Calculations with r2SCAN in GPAW 26.7.0 gave the band gaps of 12 crystals that contain tin, which are collected in this table. The geometries used here came from an earlier relaxation with PBEsol. The column of mean atomic mass was derived from the formulas alone.

```
crystal            mean atomic mass (u)  band gap (eV)
Si3SnO8 (P3m1)                     27.6           3.92
SnSiO4 (I4_1md)                    35.1           3.22
NaLaTiSnO6 (P4mm)                  42.4           2.40
TiSnO4 (Cmmm)                      38.4           2.24
SnC (zinc blende)                  65.4           1.06
Zr2AuRhSn2 (R3m)                  120.0           1.04
Si4GeSn (Imm2)                     50.6           0.47
Si5Ge6Sn (Pmm2)                    57.9           0.40
Sn2TeS (P4/mmm)                    99.3           0.00
Sn4Se3S (Pm-3m)                    93.0           0.00
Zr3Sn (Pm-3n)                      98.1           0.00
CuSnBi2 (Pm)                      150.1           0.00
```

Crystals with a larger band gap mostly had a lower mean atomic mass. Zr2AuRhSn2 and Sn4Se3S went against this. With a band gap of 1.04 eV, Zr2AuRhSn2 exceeded Sn4Se3S, at 0.00 eV, yet the mean atomic mass of Zr2AuRhSn2 was 120.0 u and thus higher than the 93.0 u of Sn4Se3S. The 4 crystals that contain oxygen had a mean band gap of 2.95 eV, the others one of 0.37 eV.